For 6 crystals of space group P4mm that contain antimony we calculated the bulk modulus and lattice parameter a with SevenNet-l3i5 in SevenNet 0.13.0, and the table collects those values.

```
crystal     bulk modulus (GPa)   a (Å)
CrFeCu2Sb2                98.3  3.8411
FeCu2MoSb2               119.5  3.8667
VFeCu2Sb2                108.7  3.8252
InAg9SnSb                 76.6  4.2751
LaYCu2Sb4                 65.0  4.3608
Cu8Sb3As                  89.5  3.9328
```

Now compare lattice parameter a with bulk modulus: crystals with a larger lattice parameter a mostly have a lower bulk modulus. Against the trend, FeCu2MoSb2 has a larger lattice parameter a than CrFeCu2Sb2, 3.8667 Å against 3.8411 Å, and a bulk modulus that is higher, 119.5 GPa against 98.3 GPa.

Among these crystals, FeCu2MoSb2 has the highest bulk modulus, 119.5 GPa, while LaYCu2Sb4 has the lowest, 65.0 GPa. Averaged over the 3 crystals that contain iron, the bulk modulus is 108.8 GPa, while the others come to 77.0 GPa.